Below are calculated values of change in volume per atom and distance to the site's neighbours for 11 point defects in crystals that contain gallium. All calculations used PBE+D3(BJ) in GPAW 26.7.0.

\begin{tabular}{lrrrr}
\hline
crystal & crystal structure & defect & change in volume (\%) & mean distance to neighbours (Å) \\
\hline
GaAlP2 & R3m & C-doped, +4.5\% biaxial strain in the (0001) plane, cell of 28 atoms & -2.1 & 2.08 \\
GaSe & P6\_3mc & 12.5\% Fe & -1.9 & 2.27 \\
AlGaSeS & P3m1 & Zn-doped, cell of 32 atoms & -1.3 & 2.37 \\
GaS & P6\_3/mmc & Cd-doped, −2.25\% biaxial strain in the (0001) plane, cell of 32 atoms & -1.0 & 2.49 \\
Ga3InSe4 & P3m1 & Sn-doped, cell of 32 atoms & -0.1 & 2.66 \\
Ga7InSe8 & Pm & 12.5\% Cl & 0.0 & 2.79 \\
GaTlSeS & P3m1 & Sb-doped, cell of 32 atoms & 0.4 & 2.61 \\
GaTlTeSe & P-6m2 & Cd-doped, cell of 32 atoms & 0.6 & 2.72 \\
GaP & zinc blende & 25\% Ge & 1.6 & 2.42 \\
Ga4TeSe3 & P3m1 & Sn-doped, cell of 32 atoms & 1.7 & 2.70 \\
GaIn3Se4 & P3m1 & 25\% Sb, −2\% biaxial strain in the (0001) plane & 3.1 & 2.91 \\
\hline
\end{tabular}

Crystals with a larger change in volume per atom mostly have a larger distance to the site's neighbours as well. One exception is GaP with 25% Ge against Sn-doped Ga3InSe4: GaP with 25% Ge has the larger change in volume per atom (1.6 % against -0.1 %), yet its distance to the site's neighbours is smaller (2.42 Å against 2.66 Å). For the 3 crystals that contain indium, the mean distance to the site's neighbours is 2.79 Å, compared with 2.46 Å for the others. The extremes of distance to the site's neighbours are 2.91 Å for GaIn3Se4 with 25% Sb and 2.08 Å for C-doped GaAlP2.